**Point defects in crystals that contain chlorine: computed distance to the site's neighbours, substitution energy and change in volume per atom**

For 7 point defects in crystals that contain chlorine we compute the distance to the site's neighbours, substitution energy and change in volume per atom with PBEsol in the unnamed plane-wave code. The table gives the values.

\begin{tabular}{lrrrrr}
\hline
crystal & crystal structure & defect & mean distance to neighbours (Å) & substitution energy (eV) & change in volume (\%) \\
\hline
Li4FeCuCl8 & C2/m & Zn-doped, cell of 28 atoms & 2.448 & 1.74 & 0.63 \\
Li5NCl2 & R-3m & C-doped, cell of 32 atoms & 2.127 & 4.02 & 2.06 \\
LiAgTcCl6 & R3 & Zn-doped, cell of 36 atoms & 2.454 & 1.30 & 0.80 \\
Th2BrN2Cl & P2\_1/m & S-doped, cell of 24 atoms & 3.471 & 1.95 & -2.14 \\
SrCl2 & fluorite & Lu-doped, cell of 48 atoms & 2.826 & 3.36 & -1.35 \\
K4Br3Cl & Im-3m & S-doped, cell of 32 atoms & 3.327 & 3.11 & -0.69 \\
Rb3Cr2Cl9 & P6\_3/mmc & Re-doped, cell of 28 atoms & 2.371 & 3.01 & 0.34 \\
\hline
\end{tabular}

The largest value of the substitution energy belongs to C-doped Li5NCl2 (4.02 eV) and the smallest to Zn-doped LiAgTcCl6 (1.30 eV). The substitution energy does not follow the distance to the site's neighbours in any clear way across these crystals. The defect energies refer to neutral defects, with atoms exchanged with the pure elements.